This table gives calculated values of the volume per atom, shear modulus, density and formation energy for 6 crystals of space group P4/mbm. The calculations used SevenNet-l3i5 as implemented in SevenNet 0.13.0.

\begin{tabular}{lrrrr}
\hline
crystal & volume per atom (Å³) & shear modulus (GPa) & density (g/cm³) & formation energy (eV/atom) \\
\hline
Th3Pb2 & 32.129 & 21.18 & 11.5 & -0.27 \\
Ca3In2 & 32.080 & 12.16 & 3.6 & -0.40 \\
Ca3Ag2 & 29.465 & 12.36 & 3.8 & -0.30 \\
GeSeS & 21.947 & 19.54 & 4.6 & -0.03 \\
LiTaO3 & 11.655 & 96.97 & 6.7 & -2.62 \\
Cr3B2 & 9.046 & 147.43 & 6.5 & -0.51 \\
\hline
\end{tabular}

On the whole, the density and the shear modulus rise together: where the density is higher, the shear modulus is mostly higher too. One counterexample is Th3Pb2, whose density of 11.5 g/cm³ is higher than that of Cr3B2 (6.5 g/cm³), although its shear modulus, 21.18 GPa, is lower than the 147.43 GPa of Cr3B2. The highest shear modulus in the table belongs to Cr3B2 (147.43 GPa), the lowest to Ca3In2 (12.16 GPa).